Lattice parameter a and band gap in a set of crystals of space group R-3m that contain tellurium

Here we have 6 crystals of space group R-3m that contain tellurium, and for each of them the lattice parameter a and band gap as calculated with PBE. The calculations were run in the unnamed code.

```
crystal  a (Å)  band gap (eV)
LiBiTe2   4.42          1.078
KBiTe2    4.60          1.068
NaBiTe2   4.51          1.043
GeSnTe2   4.39          0.269
Pt3Te4    4.04          0.000
AlAgTe2   4.09          0.000
```

The series LiBiTe2 1.078 eV, NaBiTe2 1.043 eV, KBiTe2 1.068 eV replaces one element by the next one down its group, but the band gap shows no steady trend. There is a tendency here: where the lattice parameter a is larger, the band gap is mostly larger as well. The tendency does not always hold. For KBiTe2 the lattice parameter a is 4.60 Å, for LiBiTe2 it is 4.42 Å. The band gap of KBiTe2 is 1.068 eV, which is smaller than the 1.078 eV of LiBiTe2. Averaged over the 3 crystals that contain bismuth, the band gap comes to 1.063 eV. For the remaining crystals the mean is 0.090 eV.